# Table of defect formation energy and outward shift of the neighbours for boron vacancies in crystals that contain boron

For 15 boron vacancies in crystals that contain boron, the defect formation energy and outward shift of the neighbours were calculated with SevenNet-l3i5 in SevenNet 0.13.0. The results are listed in the table below.

| crystal | crystal structure | defect | defect formation energy (eV) | mean outward shift of neighbours (Å) |
|---|---|---|---|---|
| GaBP2 | R3m | B vacancy, cell of 27 atoms | -0.84 | -0.280 |
| B2SbAs | R3m | B vacancy (next to 1 As and 3 Sb), cell of 31 atoms | 0.43 | -0.082 |
| Ni2B | I4/mcm | B vacancy, cell of 23 atoms | 1.06 | 0.002 |
| TiTaB4 | P6/mmm | B vacancy, cell of 23 atoms | 1.16 | 0.020 |
| MoB2 | R-3m | B vacancy (site 1 of 2), cell of 23 atoms | 1.24 | 0.062 |
| B2AsP | P-4m2 | B vacancy, cell of 31 atoms | 1.54 | -0.045 |
| BP | wurtzite | B vacancy, cell of 35 atoms | 1.65 | 0.021 |
| EuB6 | Pm-3m | B vacancy, cell of 27 atoms | 1.80 | 0.016 |
| HfB2 | P6/mmm | B vacancy, cell of 23 atoms | 2.03 | 0.079 |
| BaB6 | R-3m | B vacancy, +3% biaxial strain in the (111) plane, cell of 27 atoms | 2.14 | 0.116 |
| MgScB4 | Pmmm | B vacancy (site 1 of 2), cell of 23 atoms | 2.45 | 0.164 |
| B4C | R-3m | B vacancy (next to 5 B and 1 C), cell of 59 atoms | 2.93 | 0.018 |
| AlBN2 | P3m1 | B vacancy, cell of 35 atoms | 3.89 | 0.083 |
| MgTiB2O6 | R-3 | B vacancy, cell of 39 atoms | 9.86 | 0.205 |
| KBe2BO3F2 | R32 | B vacancy, cell of 35 atoms | 11.14 | 0.097 |

No crystal in the table exceeds the outward shift of the neighbours of the B vacancy in MgTiB2O6, which is 0.205 Å, and none falls below that of the B vacancy in GaBP2, which is -0.280 Å. In most of the table, where the outward shift of the neighbours is larger, the defect formation energy is higher as well. The tendency does not hold for the B vacancy in MoB2 and the B vacancy in EuB6. The outward shift of the neighbours of the B vacancy in MoB2, 0.062 Å, is larger than that of the B vacancy in EuB6, 0.016 Å, but its defect formation energy, 1.24 eV, is lower than the 1.80 eV of the B vacancy in EuB6.

The defects carry no charge, and the atoms added or removed are exchanged with the pure elements.